## Effective electron mass and band gap in crystals that contain gallium

This table gives calculated values of the effective electron mass and band gap for 9 crystals that contain gallium. The calculations were carried out with r2SCAN+rVV10 in the unnamed code. All structures had first been relaxed using r2SCAN, and these calculations start from the relaxed geometries. Unlike the other columns, the mean atomic mass is not calculated but is fixed by the chemical formula.

| crystal | electron mass (mₑ) | mean atomic mass (u) | band gap (eV) |
|---|---|---|---|
| AlGa4Sb5 (R3m) | 0.035 | 91 | 0.531 |
| Al2GaIn2As5 (R3m) | 0.063 | 73 | 0.600 |
| AlGa4As5 (R3m) | 0.065 | 68 | 1.111 |
| AlGa4N5 (R3m) | 0.198 | 38 | 2.470 |
| Al3Ga2In3As2P6 (P1) | 0.198 | 56 | 1.463 |
| ScGa11Ge6O30 (P1) | 0.299 | 36 | 3.417 |
| AlGa4P5 (R3m) | 0.352 | 46 | 1.809 |
| Sc7Ga5Ge6O30 (P1) | 0.415 | 33 | 3.970 |
| Sc4Ga2Ge3O15 (Cc) | 0.464 | 32 | 4.306 |

The effective electron mass and the band gap tend to rise together: most crystals with a larger effective electron mass also have a larger band gap. Not every pair follows this rule. With 0.352 mₑ against 0.198 mₑ, AlGa4P5 has a larger effective electron mass than AlGa4N5, but its band gap is smaller: 1.809 eV compared with 2.470 eV. Among the crystals in the table, Sc4Ga2Ge3O15 has the largest effective electron mass, at 0.464 mₑ, and AlGa4Sb5 the smallest, at 0.035 mₑ. The series AlGa4N5 0.198 mₑ, AlGa4P5 0.352 mₑ, AlGa4As5 0.065 mₑ, AlGa4Sb5 0.035 mₑ differs only in one element, taken from successive rows of the same group, and its effective electron mass changes direction along the way. Grouping the table shows a difference in effective electron mass: a mean of 0.393 mₑ for the 3 crystals that contain germanium, and 0.152 mₑ for the rest.